Crystals that contain beryllium: formation energy and band gap

For 12 crystals that contain beryllium, the formation energy and band gap were calculated with VASP at the PBE level and are given in the table. Band gaps calculated with PBE are usually smaller than measured ones.

```
crystal              formation energy (eV/atom)  band gap (eV)
Ti3Be (Immm)                             0.0237           0.00
Be12Ni (I4/mmm)                         -0.0086           0.00
Be12Pt (I4/mmm)                         -0.0951           0.00
Be2SiGeAs4 (I-4)                        -0.1925           0.58
CaBe2Ge2 (P4/nmm)                       -0.2614           0.00
Ti8Mn4Be3Os (Pm-3m)                     -0.2716           0.00
Be4TeSe7 (F-43m)                        -0.2861           0.00
Be2GaN2Cl (P-6m2)                       -0.4175           0.84
Be3CdTe2S2 (R3m)                        -0.5034           1.38
BeCd3SeS3 (P3m1)                        -0.5776           0.99
BeCl2 (P3_121)                          -1.3898           6.47
BeF2 (P6_222)                           -3.2600           8.08
```

Crystals with a larger band gap mostly have a lower formation energy. The trend is broken by Be2SiGeAs4 and Be4TeSe7. With 0.58 eV, Be2SiGeAs4 has a larger band gap than Be4TeSe7 with 0.00 eV, but the formation energy of Be2SiGeAs4 (-0.1925 eV/atom) is higher than that of Be4TeSe7 (-0.2861 eV/atom).